# Substitution energy and maximum gap near the Fermi level of point defects in crystals that contain tellurium

We calculated the substitution energy and maximum gap near the Fermi level of 7 point defects in crystals that contain tellurium with PBEsol, using Quantum ESPRESSO. The results are listed below.

```
crystal,crystal structure,defect,substitution energy (eV),max. gap near the Fermi level (eV)
BeTeO4,I-4,"Au-doped, cell of 30 atoms",6.933,1.7
ScSbTe3,–,"Pb-doped, sheet, cell of 20 atoms",2.722,0.6
Al6Te2Se3S,–,"Sb-doped, sheet, cell of 36 atoms",2.383,1.2
CsAuTe,Pmma,"As-doped, −2.4% biaxial strain in the (001) plane, cell of 24 atoms",1.371,0.7
NbAu3Te4,P-43m,"Mg-doped, cell of 32 atoms",-0.214,0.7
Pb7Te2S5,C2/m,"Li-doped, cell of 28 atoms",-0.489,0.3
Zn2TeSe,P2,"S-doped, cell of 24 atoms",-0.707,0.5
```

Compared pair by pair, the crystal whose maximum gap near the Fermi level is larger usually has the higher substitution energy too. The tendency does not hold for As-doped CsAuTe and Pb-doped ScSbTe3. Although As-doped CsAuTe has a larger maximum gap near the Fermi level (0.7 eV against 0.6 eV), its substitution energy of 1.371 eV is lower than the 2.722 eV of Pb-doped ScSbTe3. Of all entries, Au-doped BeTeO4 has the largest maximum gap near the Fermi level (1.7 eV) and Li-doped Pb7Te2S5 the smallest maximum gap near the Fermi level (0.3 eV). All defects here are neutral, and their energies are for atoms exchanged with the pure elements.